Computed surface energy and mean nearest-neighbour distance in films that contain aluminium

This table summarizes calculated values of surface energy and mean nearest-neighbour distance for 13 films that contain aluminium. Each value comes from rigid-ion Morse, as implemented in LAMMPS 22 Jul 2025.

| crystal | crystal structure | film | surface energy (J/m²) | mean nearest-neighbour distance (Å) |
|---|---|---|---|---|
| Al4SiO8(001) | C2/m | 22.1 Å | 2.6 | 1.7256 |
| ScAlMgO4(11-20) | R3m | 8.2 Å | 1.6 | 1.8960 |
| CaAl2O4(010) | P2_1/m | 7.5 Å | 1.6 | 1.9140 |
| ScAlO3(001) | C2/m | 5.8 Å | 2.0 | 1.7751 |
| Al2Ge2O7(001) | C2/c | 4.6 Å | 2.1 | 1.6480 |
| AlCuO2(10-10) | P6_3/mmc | 7.4 Å | 1.2 | 1.8374 |
| LiAlO2(001) | P4_12_12 | 11.0 Å | 2.0 | 1.7498 |
| Al2O3(0001) | R-3c | 17.4 Å | 2.7 | 1.7822 |
| Al4GeO8(001) | C2/m | 22.8 Å | 2.4 | 1.7527 |
| Al2Si2O7(001) | C2/c | 13.2 Å | 2.4 | 1.6110 |
| Al2SiGeO7(010) | Cm | 7.8 Å | 2.4 | 1.6963 |
| Sr3Al2O6(101) | I4/mmm | 11.0 Å | 1.0 | 2.0197 |
| ScZnAlO4(11-20) | R3m | 4.8 Å | 1.8 | 1.8819 |

A higher surface energy generally goes along with a smaller mean nearest-neighbour distance in this set. Among the departures from this tendency is Al2O3(0001). Its surface energy of 2.7 J/m² exceeds the 2.1 J/m² of Al2Ge2O7(001), whereas its mean nearest-neighbour distance (1.7822 Å) is larger than the 1.6480 Å found for Al2Ge2O7(001). Among these crystals, Sr3Al2O6(101) has the largest mean nearest-neighbour distance, at 2.0197 Å, while Al2Si2O7(001) has the smallest, at 1.6110 Å.